Calculations with SevenNet-l3i5 in SevenNet 0.13.0 supplied the elastic constant C13 and elastic constant C33 of the 20 crystals of space group P3m1 that contain nitrogen shown in the table. The mean atomic mass is given by the composition alone and requires no calculation of the crystal.

```
crystal      C13 (GPa)  mean atomic mass (u)  C33 (GPa)
MgSiN2            76.8                  20.1      271.2
ScBN2            109.2                  20.9      324.1
ScAlN2           113.1                  25.0      195.2
Al2Ga4P3N3        69.7                  39.0      195.7
TiNbN2           180.8                  42.2      247.4
Y2Sc3InN6         98.7                  42.6      329.0
VMoN2            202.1                  43.7      691.0
TiNb2CN2         205.1                  45.6      396.1
AlGa3In2N6        79.6                  45.8      314.6
Y2GaN3           113.6                  48.3      110.6
Al2WMoN4         181.6                  48.7      406.3
Al2Ga4As3N3       59.2                  50.0      145.1
Ti2TaMoCN3       132.3                  53.3      581.4
ZrHfCrN3         160.9                  60.6      232.8
CrWCN            126.8                  65.5      690.7
GaInAsN           36.9                  68.4      127.3
HfNbCN           195.8                  74.4      521.7
GaIn2SbN2         19.5                  74.9       65.4
In3AsPN           42.8                  77.4      119.9
ZrHfTaN3         214.6                  82.1      331.1
```

On the whole, the elastic constant C33 increases with the elastic constant C13, though the trend admits exceptions. One departure from the trend concerns Y2GaN3 and MgSiN2. The elastic constant C13 is 113.6 GPa for Y2GaN3 and 76.8 GPa for MgSiN2, while the elastic constant C33 is 110.6 GPa and 271.2 GPa respectively, so the elastic constant C33 of Y2GaN3 is lower. Although their elastic constant C13 is almost equal (202.1 GPa for VMoN2, 205.1 GPa for TiNb2CN2), the two crystals differ markedly in elastic constant C33, with 691.0 GPa and 396.1 GPa. The elastic constant C33 ranges from 65.4 GPa for GaIn2SbN2 to 691.0 GPa for VMoN2.